**Band gap and surface energy of films with (11-20) faces from calculation**

Calculations with PBEsol in VASP supplied the band gap and surface energy shown here for 13 films with (11-20) faces.

```
crystal            crystal structure    film  band gap (eV)  surface energy (J/m²)
KMgAs(11-20)                  P6_3mc   6.7 Å           0.75                  0.460
Cd5Te2SeS2(11-20)                R3m   6.5 Å           1.51                  0.308
LaLuO3(11-20)                   P3m1   5.6 Å           2.51                  1.265
GaBP2(11-20)                     R3m   3.5 Å           1.51                  0.608
AlGa2SbP2(11-20)                P3m1   8.0 Å           0.84                  0.643
VSi2(11-20)                   P6_222   7.5 Å           0.00                  2.499
ZnPbPN(11-20)                   P3m1   3.8 Å           0.53                  0.476
Ge5Te2Se2S(11-20)                R3m   4.0 Å           0.77                  0.258
GeSnPbC(11-20)                   R3m   4.1 Å           0.54                  0.574
ScInTe2(11-20)                  R-3m  10.4 Å           0.00                  0.536
InNi2AuBi(11-20)                P3m1   8.7 Å           0.00                  1.048
NaBiSeS(11-20)                   R3m   4.1 Å           2.10                  0.315
Bi(11-20)                       R-3m  11.3 Å           0.00                  0.443
```

Sorted by surface energy, the crystals fall in no recognizable order of band gap. Among all entries, VSi2(11-20) shows the highest surface energy (2.499 J/m²) and Ge5Te2Se2S(11-20) the lowest (0.258 J/m²). Averaged over the 3 crystals that contain selenium, the surface energy is 0.294 J/m². For the rest, it is 0.855 J/m².